# Results for films that contain oxygen: ionisation energy and band gap

Below are 13 films that contain oxygen. Their ionisation energy and band gap come from calculations with PBEsol, run in CP2K. The crystal structures were relaxed beforehand with r2SCAN, a different method from the one used for these values.

| crystal | crystal structure | film | ionisation energy (eV) | band gap (eV) |
|---|---|---|---|---|
| TaVO5(010) | P2_1/m | 3.7 Å | 6.91 | 1.828 |
| YNbO4(001) | P2/c | 10.5 Å | 7.34 | 3.496 |
| BaTeO3(001) | P2_1/m | 6.8 Å | 5.05 | 3.639 |
| RbSrCO3F(11-20) | P-6m2 | 13.2 Å | 5.23 | 3.633 |
| Li2SiO3(110) | Cmc2_1 | 4.7 Å | 5.61 | 3.857 |
| ScNbO4(001) | P2/c | 10.1 Å | 6.85 | 3.028 |
| ZrHf3O8(100) | Cmmm | 10.3 Å | 7.07 | 2.714 |
| KClO3(010) | P2_1/m | 5.6 Å | 6.88 | 5.552 |
| In2O3(100) | C2/m | 17.4 Å | 6.46 | 0.680 |
| Zn2CdO3(110) | I4/mmm | 9.0 Å | 5.01 | 0.189 |
| Sr2HfSiO6(110) | Fm-3m | 8.2 Å | 5.31 | 1.276 |
| TaCrO4(110) | I4_1md | 7.0 Å | 6.19 | 0.836 |
| TaNbO5(010) | P2_1/m | 5.7 Å | 6.21 | 2.200 |

The ionisation energy does not follow the band gap in any obvious way. Neither one rises or falls with the other across the table. KClO3(010) has the largest band gap in the table, 5.552 eV. At the other end, Zn2CdO3(110) has the smallest band gap, 0.189 eV.